# Band gap, lattice parameter c and formation energy across a set of crystals of space group Cmmm that contain oxygen

The table summarizes optB88-vdW results from SIESTA for the band gap, lattice parameter c and formation energy of 6 crystals of space group Cmmm that contain oxygen.

```
crystal	band gap (eV)	c (Å)	formation energy (eV/atom)
Ta2O5	2.04	3.8813	-3.149
Zn2PbO4	0.00	3.4210	-1.334
Zn2SnO4	0.27	3.3003	-1.656
IrRuO4	0.00	3.1705	-1.256
Zn2GeO4	0.73	3.1200	-1.618
Zn2SiO4	1.84	2.9641	-2.031
```

The series Zn2SiO4 1.84 eV, Zn2GeO4 0.73 eV, Zn2SnO4 0.27 eV, Zn2PbO4 0.00 eV shows the band gap dropping steadily as one element moves down its group. Broadly, crystals with a higher formation energy tend to have a smaller band gap. Still, there are departures from the trend, such as Zn2GeO4 and Zn2SnO4. Here Zn2GeO4 has the higher formation energy, at -1.618 eV/atom against -1.656 eV/atom, while its band gap is larger, at 0.73 eV against 0.27 eV.